The table below lists the density and mean nearest-neighbour distance of 14 crystals of space group R-3m that contain nickel, as calculated with PBEsol in VASP. Unlike the other columns, the mean atomic mass was not calculated but derived from the formula. These calculations leave open whether all of the crystals can actually be made, and some of them have so far existed only on paper.

| crystal | density (g/cm³) | mean atomic mass (u) | mean nearest-neighbour distance (Å) |
|---|---|---|---|
| AlNi2PtIr4 | 17.326 | 139 | 2.513 |
| Ni3Au3Sn2 | 13.169 | 126 | 2.582 |
| Ta7Ni6 | 14.712 | 125 | 2.547 |
| Y2NiRu3 | 9.006 | 90 | 2.742 |
| In2Ni3Se2 | 8.047 | 81 | 2.405 |
| La2Ni7 | 8.893 | 77 | 2.528 |
| AlCo4Ni2Pt | 10.503 | 72 | 2.395 |
| FeNiAs4 | 7.345 | 69 | 2.449 |
| Ni3Sn2O2 | 7.434 | 64 | 2.097 |
| NiCu | 9.424 | 61 | 2.472 |
| NiIrSi4 | 7.096 | 61 | 2.373 |
| HfNiSi4 | 6.347 | 58 | 2.369 |
| Al4CoNiRu2 | 7.195 | 53 | 2.504 |
| NiPdSi4 | 5.301 | 46 | 2.365 |

On the whole, mean nearest-neighbour distance and mean atomic mass move in the same direction across the table, although individual crystals depart from this. Al4CoNiRu2 and AlCo4Ni2Pt form an exception: the larger mean nearest-neighbour distance belongs to Al4CoNiRu2 (2.504 Å, compared with 2.395 Å), whereas its mean atomic mass (53 u) is lower than that of AlCo4Ni2Pt (72 u). Ta7Ni6 and La2Ni7 show that a similar mean nearest-neighbour distance need not imply a similar mean atomic mass: their mean nearest-neighbour distances are 2.547 Å and 2.528 Å, their mean atomic masses 125 u and 77 u. At the upper end of the range, Y2NiRu3 reaches a mean nearest-neighbour distance of 2.742 Å. At the lower end stands Ni3Sn2O2, with 2.097 Å.